The following table holds results for 9 crystals that contain titanium, namely their density of states near the Fermi level, degree of spin polarisation near the Fermi level and net spin moment per atom. These were computed with LDA in Quantum ESPRESSO 7.5. Before these calculations, the structures had been relaxed with a different method, PBE. The mean atomic mass follows from the formula of each crystal, so it is known before any calculation is run.

| crystal | structure | DOS within 0.2 eV of the Fermi level (states/eV per atom) | mean atomic mass (u) | degree of spin polarisation (%) | net moment per atom (μB) |
|---|---|---|---|---|---|
| Hf2TiCrN4 | P2/m | 0.367 | 64.11 | 29.1 | 0.12 |
| ZrTiNbO6 | P3m1 | 0.525 | 36.44 | 73.2 | 0.10 |
| TiCrN2 | P4/mmm | 0.510 | 31.97 | 19.0 | 0.59 |
| TiVO4 | I-4m2 | 0.561 | 27.13 | 86.8 | 0.15 |
| YTiO3 | P3m1 | 0.547 | 36.95 | 63.7 | 0.14 |
| TiTl3F6 | Fm-3m | 0.749 | 77.50 | 70.0 | 0.07 |
| HfTi2Cr2N5 | R3m | 0.410 | 44.83 | 5.8 | 0.41 |
| Ti4CrC5 | R-3m | 0.311 | 30.35 | 2.6 | 0.01 |
| TiRuO4 | Cmmm | 0.623 | 35.49 | 34.3 | 0.15 |

The degree of spin polarisation near the Fermi level ranges from 2.6 % for Ti4CrC5 to 86.8 % for TiVO4. Across most of the table, the crystals with a higher degree of spin polarisation near the Fermi level are also the ones with a higher density of states near the Fermi level.

TiRuO4 and ZrTiNbO6 are one counterexample. The degree of spin polarisation near the Fermi level of ZrTiNbO6 (73.2 %) is higher than that of TiRuO4 (34.3 %), but the density of states near the Fermi level of ZrTiNbO6 (0.525 states/eV per atom) is lower than that of TiRuO4 (0.623 states/eV per atom). The 4 crystals that contain chromium have a mean degree of spin polarisation near the Fermi level of 14.1 %, against 65.6 % for the rest.